For 15 crystals that contain selenium, the table gives volume per atom and density as calculated with HSE06 in the unnamed plane-wave code. The column of mean atomic mass follows from the formula alone.

```
crystal     structure  mean atomic mass (u)  volume per atom (Å³)  density (g/cm³)
Cd2TeSe         P-4m2                107.85                  32.0             5.59
Sn2TeSe        P4/mmm                111.00                  29.9             6.17
CdSe        rock salt                 95.69                  23.0             6.92
GeSe2           I-42d                 76.86                  28.1             4.54
Ba2SeO         P4/mmm                 92.41                  30.2             5.08
AgRuSe2         I-42d                 91.72                  23.5             6.48
TiSe2       CdI2 type                 68.60                  21.7             5.26
Sr2SeO         P4/mmm                 67.55                  25.0             4.49
PbSe        rock salt                143.09                  29.4             8.09
PbSe        CsCl type                143.09                  26.6             8.95
CdHg3Se4        P-43m                128.76                  29.4             7.28
MgSe        CsCl type                 51.64                  20.2             4.25
MgHgSe2         P-4m2                 95.71                  27.8             5.71
SnSe      zinc blende                 98.84                  38.1             4.31
GeSe        rock salt                 75.80                  22.2             5.67
```

Crystals with a higher mean atomic mass mostly have a higher density as well, though not without exceptions. Against the trend, the density of SnSe (4.31 g/cm³) is lower than that of GeSe (5.67 g/cm³), even though the mean atomic mass of SnSe is higher, 98.84 u against 75.80 u.

Density equals mean atomic mass divided by volume per atom. The atoms of SnSe are heavier, but each takes up 38.1 Å³ against 22.2 Å³ in GeSe, which makes SnSe the less dense of the two. Likewise, Cd2TeSe has a higher mean atomic mass than AgRuSe2 (107.85 u vs. 91.72 u), and still the density of Cd2TeSe, 5.59 g/cm³, is lower than that of AgRuSe2, 6.48 g/cm³. Why is Cd2TeSe less dense than AgRuSe2 despite its heavier atoms? Its volume per atom is 32.0 Å³, against 23.5 Å³ for AgRuSe2, and since density is mean atomic mass over volume per atom, this larger volume is the reason. Of the crystals in the table, PbSe (CsCl type) has the highest density, 8.95 g/cm³, and MgSe the lowest density, 4.25 g/cm³.